### Comparison of crystals that contain palladium by formation energy and maximum zone-centre phonon frequency without LO shift

Here you will find 9 crystals that contain palladium with their formation energy and maximum zone-centre phonon frequency without LO shift, each value calculated using PBE as implemented in VASP.

```
crystal	structure	formation energy (eV/atom)	max. phonon at Γ, no LO shift (cm⁻¹)
HfPdSi	Pnma	-0.9506	349.44
ZrPdSi2	P4/mmm	-0.5616	320.43
PdP2	C2/c	-0.4568	443.16
Na2PdAs2	Cmcm	-0.4419	274.34
PdBi	NiAs type	-0.3018	168.76
Zn2FePd	P4/mmm	-0.2102	229.81
Ag2PdSn	Heusler	-0.0792	141.89
HgPdPb4	I422	-0.0655	134.11
NiPd	Pmmn	0.0379	230.34
```

The highest formation energy in the table belongs to NiPd, at 0.0379 eV/atom. At the other end, HfPdSi has the lowest formation energy, at -0.9506 eV/atom. Crystals with a higher maximum zone-centre phonon frequency without LO shift tend to have a lower formation energy, though the trend has exceptions. There are exceptions, NiPd among them. Its maximum zone-centre phonon frequency without LO shift (230.34 cm⁻¹) is higher than that of PdBi (168.76 cm⁻¹), while its formation energy (0.0379 eV/atom) is higher than that of PdBi (-0.3018 eV/atom).